Work function and density of states near the Fermi level across films that contain molybdenum

What follows are the calculated work function and density of states near the Fermi level of 9 films that contain molybdenum. The method was WC, and the program was GPAW 26.7.0. Before these calculations, the structures had already been relaxed with PBEsol.

```json
[
  {"crystal": "Co2MoB4(001)", "crystal structure": "–", "film": "12 Å, Co at the surface", "work function (eV)": 5.134, "DOS within 0.2 eV of the Fermi level (states/eV per atom)": 0.407},
  {"crystal": "CoRuMoB4(001)", "crystal structure": "–", "film": "12 Å, Ru at the surface", "work function (eV)": 5.119, "DOS within 0.2 eV of the Fermi level (states/eV per atom)": 0.341},
  {"crystal": "WMoSi4(110)", "crystal structure": "Cmme", "film": "7.8 Å", "work function (eV)": 4.847, "DOS within 0.2 eV of the Fermi level (states/eV per atom)": 0.419},
  {"crystal": "MoP(11-20)", "crystal structure": "WC type", "film": "9.6 Å", "work function (eV)": 4.609, "DOS within 0.2 eV of the Fermi level (states/eV per atom)": 0.901},
  {"crystal": "TaNbMoSi6(001)", "crystal structure": "–", "film": "13 Å, Mo at the surface", "work function (eV)": 4.458, "DOS within 0.2 eV of the Fermi level (states/eV per atom)": 0.478},
  {"crystal": "W2MoSi6(001)", "crystal structure": "Fmmm", "film": "20.4 Å", "work function (eV)": 4.353, "DOS within 0.2 eV of the Fermi level (states/eV per atom)": 0.307},
  {"crystal": "WMoN(110)", "crystal structure": "I4_1md", "film": "6.0 Å", "work function (eV)": 4.283, "DOS within 0.2 eV of the Fermi level (states/eV per atom)": 0.813},
  {"crystal": "Ta5Re2W5Mo3(100)", "crystal structure": "–", "film": "8 Å, Re at the surface", "work function (eV)": 4.226, "DOS within 0.2 eV of the Fermi level (states/eV per atom)": 1.001},
  {"crystal": "TaWMo(100)", "crystal structure": "–", "film": "8 Å, Mo at the surface", "work function (eV)": 4.141, "DOS within 0.2 eV of the Fermi level (states/eV per atom)": 0.981}
]
```

Crystals with a larger work function tend to have a lower density of states near the Fermi level. Compare WMoSi4(110) with W2MoSi6(001). The work function is 4.847 eV for WMoSi4(110) and 4.353 eV for W2MoSi6(001). The density of states near the Fermi level is 0.419 states/eV per atom for WMoSi4(110) and 0.307 states/eV per atom for W2MoSi6(001). So WMoSi4(110) has the larger work function but the higher density of states near the Fermi level. Of all the crystals here, Co2MoB4(001) has the largest work function, at 5.134 eV. TaWMo(100) has the smallest, at 4.141 eV.